### Crystals of space group I-4 that contain arsenic: elastic constant C33, elastic constant C13 and density

Each of the 12 crystals of space group I-4 that contain arsenic below appears with its elastic constant C33, elastic constant C13 and density, computed with GFN1-xTB in tblite.

| crystal | C33 (GPa) | C13 (GPa) | density (g/cm³) |
|---|---|---|---|
| In4As2PN | 74.6 | 51.21 | 5.61 |
| In5As4P | 69.5 | 48.61 | 5.41 |
| Ga4InAs5 | 86.0 | 47.22 | 5.27 |
| Ga4InAs4P | 90.4 | 48.91 | 5.04 |
| In5AsP4 | 85.8 | 54.19 | 4.78 |
| Ga5As4P | 86.8 | 44.37 | 4.76 |
| Al4GaAs5 | 88.8 | 52.79 | 4.14 |
| Al4GaAs4P | 93.3 | 52.20 | 3.84 |
| Al4SbAsP2 | 96.6 | 58.45 | 3.44 |
| Al4As2PN | 97.8 | 59.35 | 3.37 |
| Al4GaAsP4 | 102.5 | 53.23 | 2.89 |
| Al5AsP4 | 101.8 | 53.59 | 2.59 |

Across the table, elastic constant C33 and density tend to move in opposite directions: where the elastic constant C33 is higher, the density is mostly lower. One case against the tendency: Ga4InAs4P, with a higher elastic constant C33 than Ga5As4P (90.4 GPa against 86.8 GPa), has a density of 5.04 g/cm³, which is higher than the 4.76 g/cm³ of Ga5As4P.

Averaged over the 6 crystals that contain aluminium, the density is 3.38 g/cm³, compared with 5.14 g/cm³ for the rest. Among these crystals, the highest density belongs to In4As2PN, at 5.61 g/cm³, and the lowest to Al5AsP4, at 2.59 g/cm³.